Maximum atomic spin moment, formation energy, degree of spin polarisation near the Fermi level and density of states near the Fermi level in crystals that contain vanadium, calculated values

The table lists maximum atomic spin moment, formation energy, degree of spin polarisation near the Fermi level and density of states near the Fermi level for 7 crystals that contain vanadium. All values were calculated with vdW-DF-cx in SIESTA.

| crystal | structure | max. spin moment of an atom (μB) | formation energy (eV/atom) | degree of spin polarisation (%) | DOS within 0.2 eV of the Fermi level (states/eV per atom) |
|---|---|---|---|---|---|
| VMoCl6 | P-31m | 1.72 | -1.273 | 79.67 | 0.63 |
| ScVI6 | P-31m | 1.98 | -1.347 | 99.61 | 0.76 |
| ScVF6 | P-31m | 1.78 | -3.335 | 100.00 | 0.84 |
| VAlBi | P3_112 | 0.65 | 0.238 | 33.01 | 0.63 |
| RbVCuN2 | P-4m2 | 0.95 | -0.529 | 62.79 | 0.37 |
| V2MnFe | P4/mmm | 0.58 | -0.252 | 42.01 | 0.97 |
| VGe2Sn | P-4m2 | 1.22 | 0.566 | 88.44 | 0.71 |

For maximum atomic spin moment, the top value is 1.98 μB, for ScVI6. The bottom value is 0.58 μB, for V2MnFe. A larger maximum atomic spin moment mostly goes with a higher degree of spin polarisation near the Fermi level in this table. Compare VMoCl6 with VGe2Sn. VMoCl6 has the larger maximum atomic spin moment (1.72 μB against 1.22 μB), but its degree of spin polarisation near the Fermi level is lower (79.67 % against 88.44 %).